I ran PBEsol calculations in the unnamed plane-wave code for 13 crystals that contain zirconium. The table gives their phonon-limited resistivity at 300 K, elastic constant C13 and elastic constant C33.

| crystal | resistivity from phonons at 300 K (μΩ cm) | C13 (GPa) | C33 (GPa) |
|---|---|---|---|
| ZrHf2C2N (P-3m1) | 10.5 | 131 | 488.4 |
| ZrN (rock salt) | 11.3 | 105 | 597.0 |
| ZrHf3N4 (P-6m2) | 14.3 | 135 | 565.3 |
| Zr3C2N (I4/mmm) | 14.8 | 109 | 530.7 |
| Zr2HfAlN4 (I-4m2) | 15.1 | 115 | 578.3 |
| Zr2HfTiN4 (P4/mmm) | 17.0 | 107 | 616.4 |
| ZrTaAl2 (P4/mmm) | 17.4 | 104 | 184.0 |
| Zr2AlSb3 (P-4m2) | 28.4 | 57 | 189.3 |
| ZrAlWC (P6_3mc) | 33.7 | 119 | 303.4 |
| Zr2WSi2 (P4/mbm) | 35.7 | 117 | 262.4 |
| Zr3Mo2 (R-3m) | 46.9 | 90 | 234.0 |
| ZrTaGe2 (P4/mmm) | 48.5 | 38 | 355.2 |
| ZrMoN2 (P312) | 64.7 | 177 | 719.4 |

For phonon-limited resistivity at 300 K, ZrMoN2 is at the top with 64.7 μΩ cm. ZrHf2C2N is at the bottom with 10.5 μΩ cm. Knowing the elastic constant C33 of a crystal here tells you little about its phonon-limited resistivity at 300 K.